Crystals that contain magnesium compared by density and density of states near the Fermi level

The values below are calculated with WC in Quantum ESPRESSO and cover the density and density of states near the Fermi level of 10 crystals that contain magnesium.

```
crystal,density (g/cm³),DOS within 0.2 eV of the Fermi level (states/eV per atom)
Mg2CdSb2 (P-3m1),5.108,0.183
LiMgAuSn (F-43m),7.899,0.184
LiMgAgSn (F-43m),5.775,0.191
LiMgPtSn (F-43m),8.568,0.272
MgAg (CsCl type),6.181,0.286
MgIn3 (Cu3Au type),6.367,0.392
MgNi2Sn (Heusler),7.583,0.495
MgHf (WC type),7.907,0.660
MgScAg2 (Heusler),6.396,0.663
MgSc (CsCl type),2.523,1.238
```

With 8.568 g/cm³, LiMgPtSn tops the table in density, and MgSc comes last with 2.523 g/cm³. We find no clear connection between the density of states near the Fermi level and the density of these crystals. Although the density of states near the Fermi level of Mg2CdSb2 (0.183 states/eV per atom) is close to that of LiMgAuSn (0.184 states/eV per atom), the two differ clearly in density, with 5.108 g/cm³ and 7.899 g/cm³.